For 6 crystals of space group P3m1, the volume per atom and maximum zone-centre phonon frequency without LO shift were calculated with PBE+D4, using VASP, and are collected in the table below.

| crystal | volume per atom (Å³) | max. phonon at Γ, no LO shift (cm⁻¹) |
|---|---|---|
| Cd2TeS | 29.714 | 256.3 |
| LiAgBrCl | 26.244 | 242.4 |
| ZnCdSe2 | 25.641 | 209.3 |
| Ga2SiTe | 25.322 | 378.5 |
| CdZnS2 | 22.243 | 324.8 |
| ZnCdO2 | 14.255 | 528.3 |

The largest volume per atom belongs to Cd2TeS, at 29.714 Å³. The smallest volume per atom belongs to ZnCdO2, at 14.255 Å³. Crystals with a higher maximum zone-centre phonon frequency without LO shift tend to have a smaller volume per atom, though not without exception.

The trend does not hold for Cd2TeS and ZnCdSe2. Although Cd2TeS has the higher maximum zone-centre phonon frequency without LO shift, 256.3 cm⁻¹ compared with 209.3 cm⁻¹, its volume per atom of 29.714 Å³ is larger than that of ZnCdSe2, 25.641 Å³. A mean volume per atom of 20.713 Å³ is found for the 3 crystals that contain zinc, against 27.093 Å³ for the remaining ones.